# Calculated substitution energy and distance to the site's neighbours for a set of point defects in crystals that contain germanium

We report the substitution energy and distance to the site's neighbours of 21 point defects in crystals that contain germanium. All values were obtained from PET-OMat-S calculations performed with UPET 0.3.1.

```
crystal    crystal structure                                                              defect  substitution energy (eV)  mean distance to neighbours (Å)
Cu2GeSe3                Imm2                                           P-doped, cell of 30 atoms                      0.59                           2.2479
GeSb2Se4                   –                                   Cl-doped, sheet, cell of 28 atoms                     -0.76                           2.7676
Pd6Si2Ge               P-62m                                          Au-doped, cell of 27 atoms                      0.84                           2.8213
Si2Ge                     Cm                                          As-doped, cell of 36 atoms                      0.23                           2.4613
Si5GeSn2                Cmm2                                          Sb-doped, cell of 32 atoms                      0.43                           2.7357
SiGe                    Imm2  P-doped, +1.2% biaxial strain in the (110) plane, cell of 32 atoms                      0.07                           2.3739
Si7Ge5                    R3                                           P-doped, cell of 24 atoms                      0.14                           2.3775
Si4Ge                    R3m                                          Sn-doped, cell of 30 atoms                      0.55                           2.5520
Ti4Co7Ge6              Im-3m                                          As-doped, cell of 34 atoms                     -0.21                           2.3590
SiGe3                   P3m1                                          Al-doped, cell of 36 atoms                      0.13                           2.4808
GeP                        –                                   Si-doped, sheet, cell of 36 atoms                     -0.27                           2.3194
Si3Ge3N8                 P-6                                          In-doped, cell of 28 atoms                      2.59                           2.0526
Si3GeC2               Cmc2_1                                          Bi-doped, cell of 24 atoms                      2.52                           2.6749
BaGeB2O6                 R-3                                          Al-doped, cell of 70 atoms                     -2.81                           1.9303
Si4GeC3                P-43m                                          In-doped, cell of 32 atoms                      1.84                           2.3130
Si4Ge3C                P-43m                                          In-doped, cell of 32 atoms                      0.56                           2.3120
Si6Ge5C                 Pmm2                                          In-doped, cell of 24 atoms                     -0.25                           2.5412
SrPd2Ge2              I4/mmm                                          Pt-doped, cell of 25 atoms                     -0.18                           2.5347
CaGe2                 P6_3mc                                          Zn-doped, cell of 24 atoms                      0.69                           2.4515
GeSn3O8                 Cmmm                                          Ga-doped, cell of 24 atoms                      1.37                           2.0256
Zr2Ge2PCl               P4mm                                           N-doped, cell of 24 atoms                      1.66                           2.6123
```

The highest substitution energy in the table, 2.59 eV, belongs to In-doped Si3Ge3N8, and the lowest, -2.81 eV, to Al-doped BaGeB2O6. The present results reveal no clear association between substitution energy and distance to the site's neighbours. The defects considered are neutral. Their energies are given for atoms exchanged with the pure elements.